**Table of effective electron mass and minimum direct gap for crystals that contain germanium**

We calculated effective electron mass and minimum direct gap for 9 crystals that contain germanium. The method was LDA. The program was GPAW 26.7.0. The results are listed below. Geometries were taken from a rev-vdW-DF2 relaxation done beforehand.

| crystal | structure | electron mass (mₑ) | minimum direct gap (eV) |
|---|---|---|---|
| Y2Ge2Te5 | P-3m1 | 0.170 | 0.9 |
| YGeSb3Te7 | P3m1 | 0.191 | 0.4 |
| ZnGeO2 | C2/m | 0.207 | 1.3 |
| Ge3PbSe3S | Pm | 0.311 | 0.7 |
| GeSnO2 | Aem2 | 0.430 | 2.1 |
| BaGeCl4 | P4/nmm | 0.477 | 2.8 |
| ZnGe2Sn3O6 | P4mm | 0.482 | 1.3 |
| GeSiO3 | R-3 | 0.963 | 3.6 |
| GeF2 | Pnma | 0.989 | 4.3 |

Crystals with a larger minimum direct gap mostly have a larger effective electron mass as well. Compare GeSnO2 with ZnGe2Sn3O6. The minimum direct gap of GeSnO2, 2.1 eV, is larger than the 1.3 eV of ZnGe2Sn3O6. The effective electron mass of GeSnO2, 0.430 mₑ, is smaller than the 0.482 mₑ of ZnGe2Sn3O6. This goes against the tendency. The minimum direct gap ranges from 0.4 eV for YGeSb3Te7 to 4.3 eV for GeF2.

These calculations do not show whether each crystal can be made. Some of them exist only on paper.